# Values of minimum optical phonon frequency and maximum zone-centre phonon frequency without LO shift for a set of crystals of three elements

Here we have 11 crystals of three elements. For each one the table gives the minimum optical phonon frequency and maximum zone-centre phonon frequency without LO shift. These are calculated values, from SevenNet-0 runs in SevenNet 0.13.0.

| crystal | min. optical phonon at Γ (cm⁻¹) | max. phonon at Γ, no LO shift (cm⁻¹) |
|---|---|---|
| TiWO5 (Pmm2) | 30.15 | 918.3 |
| Si3Ge3N8 (C2) | 170.18 | 894.8 |
| MgHfO3 (C2/m) | 55.44 | 772.1 |
| BeCu3O4 (P-43m) | 90.46 | 631.2 |
| Hf2GeO6 (P-3m1) | -138.16 | 595.9 |
| ZnCdF4 (I4_1/amd) | -171.09 | 404.8 |
| Co3RuSi8 (R-3m) | 57.70 | 376.1 |
| Al3NiAg (P3m1) | 104.57 | 343.0 |
| Ti2Cu3Ag (P3m1) | 47.01 | 243.6 |
| FeCoPd2 (Pmmm) | 53.01 | 191.0 |
| In7Ni4Sb (R3m) | 35.43 | 170.6 |

Look at the maximum zone-centre phonon frequency without LO shift and minimum optical phonon frequency columns side by side. No clear trend appears in this set. Phonon frequencies should be real. Where the table shows a negative value, the frequency is in fact imaginary. That is the sign of a structure that is not stable in this form.